Values of densities of states near the Fermi level for crystals of space group Pmm2 that contain tin

The table lists the densities of states near the Fermi level of 8 crystals of space group Pmm2 that contain tin, calculated with PBEsol in Quantum ESPRESSO 7.5. Structures: relaxed with PBE prior to these calculations. Mean atomic mass: computed from the formula, independent of the calculations.

```
crystal    DOS within 0.2 eV of the Fermi level (states/eV per atom)  mean atomic mass (u)
Ag2AuSn                                                        0.276                 132.9
HfSiSnC                                                        0.719                  84.3
In3Cu4Sn                                                       0.334                  89.7
Cu6GeSn                                                        0.274                  71.6
Ni3Cu3Sn2                                                      0.549                  75.5
Au6GeSn                                                        0.287                 171.6
SnGeSiC                                                        0.290                  57.9
CuAg2Sn                                                        0.278                  99.5
```

HfSiSnC has the highest density of states near the Fermi level in the table, 0.719 states/eV per atom. The lowest is that of Cu6GeSn, 0.274 states/eV per atom. Within this set, the density of states near the Fermi level gives no useful indication of the mean atomic mass.